**Crystals that contain indium: formation energy and volume per atom**

For 10 crystals that contain indium, formation energy and volume per atom were computed. The method was PET-OMAD-S, and the program was UPET. The table shows the results.

```
crystal         structure  formation energy (eV/atom)  volume per atom (Å³)
ScAl2InN4            Pmm2                     -1.0708                  11.8
Al2GaInN4              P1                     -0.8582                  11.8
Zn2InCuSe4          I-42m                     -0.5334                  23.2
In5AgSe8            F-43m                     -0.4554                  26.0
Al2In3P5              R3m                     -0.3260                  23.3
Al2Ga2InAs5          Imm2                     -0.3258                  23.8
GaInSbP             I-4m2                     -0.1280                  26.8
Ga4In4Bi4SbAs3        R3m                     -0.0265                  30.7
AlIn4Sb4As           R-3m                     -0.0018                  25.5
GaInSb2              C2/m                      0.0121                  24.7
```

For In5AgSe8 and AlIn4Sb4As, the volume per atom is close: 26.0 Å³ and 25.5 Å³. The formation energy, however, is -0.4554 eV/atom for In5AgSe8 and -0.0018 eV/atom for AlIn4Sb4As. Sorted by volume per atom, the crystals show a mostly rising formation energy. A crystal with a larger volume per atom usually has a higher formation energy. Compare GaInSbP and GaInSb2. For GaInSbP, the volume per atom is 26.8 Å³, for GaInSb2 it is 24.7 Å³. So the volume per atom of GaInSbP is larger. But the formation energy of GaInSbP, -0.1280 eV/atom, is lower than that of GaInSb2, 0.0121 eV/atom. In5AgSe8 and Al2Ga2InAs5 likewise do not follow the tendency. For In5AgSe8, the volume per atom is 26.0 Å³. For Al2Ga2InAs5, it is 23.8 Å³. The formation energy is -0.4554 eV/atom for In5AgSe8 and -0.3258 eV/atom for Al2Ga2InAs5. So In5AgSe8 has the larger volume per atom, but its formation energy is lower. For the 5 crystals that contain aluminium, the volume per atom averages 19.2 Å³. For the remaining crystals it averages 26.3 Å³.